Computed ionisation energy, electron affinity and band gap in films that contain sodium

This table gives calculated values of the ionisation energy, electron affinity and band gap for 9 films that contain sodium. The calculations used r2SCAN as implemented in GPAW. The geometries come from an earlier relaxation with PBEsol.

```
crystal            crystal structure                     film  ionisation energy (eV)  electron affinity (eV)  band gap (eV)
NaBH4(001)                  P4_2/nmc                    8.7 Å                    7.08                   0.526          6.551
NaH(001)                   rock salt                   21.6 Å                    4.41                   0.605          3.809
K2NaF3(110)                        –  11 Å, Na at the surface                    6.63                   1.137          5.491
KNaH2(001)                         –  11 Å, Na at the surface                    4.61                   1.197          3.411
NaI(110)                   rock salt                   11.3 Å                    5.80                   1.868          3.928
Na3YCl6(11-20)                   R-3                    7.0 Å                    7.44                   2.097          5.346
NaInI2(010)                        –  12 Å, Na at the surface                    4.08                   2.461          1.619
NaLiGa2Te4(100)                  I-4                   10.1 Å                    5.45                   3.649          1.805
Na3Li2Zn5Sb5(100)                  –  11 Å, Li at the surface                    4.29                   3.932          0.362
```

Of the crystals in the table, Na3YCl6(11-20) has the highest ionisation energy at 7.44 eV, and NaInI2(010) has the lowest, at 4.08 eV. On the whole, the band gap and the ionisation energy rise together: where the band gap is larger, the ionisation energy is mostly higher too. The trend does not hold everywhere. Compared with NaLiGa2Te4(100), NaH(001) has a larger band gap (3.809 eV against 1.805 eV), but its ionisation energy is lower (4.41 eV against 5.45 eV).